Computed Debye temperature and minimum optical phonon frequency of crystals that contain lanthanum

This table gives calculated values of the Debye temperature and minimum optical phonon frequency for 7 crystals that contain lanthanum. All values come from SevenNet-l3i5 calculations run in SevenNet.

| crystal | structure | elastic Debye temperature (K) | min. optical phonon at Γ (cm⁻¹) |
|---|---|---|---|
| CaLaPd4As4 | C2/m | 157.4 | 17 |
| LaLuMgGe2 | Cmmm | 247.8 | 55 |
| KLaZr2O6 | Pmm2 | 459.5 | 44 |
| LiLaRu2O6 | P4/mmm | 333.4 | -261 |
| La2YAu3O6 | C2/m | 203.1 | 46 |
| La3TiAl2O9 | P4/mmm | 556.2 | 52 |
| LaAl2BiO6 | P4/mmm | 571.3 | -129 |

The Debye temperature ranges from 157.4 K for CaLaPd4As4 to 571.3 K for LaAl2BiO6. The minimum optical phonon frequency does not follow the Debye temperature in any clear way here. By convention, the table gives imaginary phonon frequencies as negative values. If such a value occurs, the structure is not stable in this form.